### Calculated values of minimum direct gap, ionisation energy and electron affinity for films that contain calcium

The table collects the calculated minimum direct gap, ionisation energy and electron affinity of 18 films that contain calcium, obtained with PBE as implemented in CP2K 2026.2. Prior to these calculations, the structures were relaxed with PBEsol.

| crystal | crystal structure | film | minimum direct gap (eV) | ionisation energy (eV) | electron affinity (eV) |
|---|---|---|---|---|---|
| CaV2O6(110) | C2/m | 6.8 Å | 2.86 | 7.516 | 4.66 |
| CaLi2GeO4(100) | I-42m | 12.8 Å | 3.59 | 6.992 | 3.40 |
| CaSc2ZrO6(010) | P2_1/c | 7.7 Å | 3.79 | 6.229 | 2.54 |
| CaC2(010) | C2/c | 4.1 Å | 3.50 | 5.899 | 2.49 |
| CaHfO2F2(11-20) | R3m | 3.7 Å | 4.37 | 5.798 | 1.48 |
| CaH2(010) | Pnma | 3.5 Å | 3.52 | 5.134 | 1.78 |
| CaMgTe2(11-20) | P3m1 | 4.7 Å | 2.49 | 4.899 | 2.67 |
| Ca2SnO4(010) | Pbam | 4.8 Å | 2.72 | 4.708 | 2.24 |
| CaMgO4(001) | P2_1/c | 5.2 Å | 3.33 | 4.560 | 1.30 |
| Ca2VN3(001) | C2/c | 11.5 Å | 1.61 | 4.507 | 2.91 |
| CaCuP(11-20) | P6_3/mmc | 4.0 Å | 1.04 | 3.813 | 2.90 |
| CaLi4MgSi2(11-20) | R3m | 6.7 Å | 0.18 | 3.513 | 3.35 |
| SrCaPBr(110) | P4/mmm | 12.3 Å | 0.76 | 3.342 | 2.58 |
| SrCa3O4(11-20) | R-3m | 8.6 Å | 2.03 | 3.296 | 1.27 |
| SrCaSn(010) | Pnma | 10.3 Å | 0.27 | 2.984 | 2.72 |
| Sr2Ca2SiGe(100) | Pmn2_1 | 9.8 Å | 0.28 | 2.822 | 2.57 |
| Ca4SbAsO(100) | I4mm | 9.1 Å | 0.38 | 2.781 | 2.40 |
| SrCaO2(11-20) | P-6m2 | 8.5 Å | 1.05 | 2.286 | 1.23 |

Crystals with a larger minimum direct gap tend to have a higher ionisation energy as well. Counter to the trend, SrCaO2(11-20) shows an ionisation energy of 2.286 eV, which is lower than the 3.513 eV found for CaLi4MgSi2(11-20), even though SrCaO2(11-20) has the larger minimum direct gap (1.05 eV against 0.18 eV).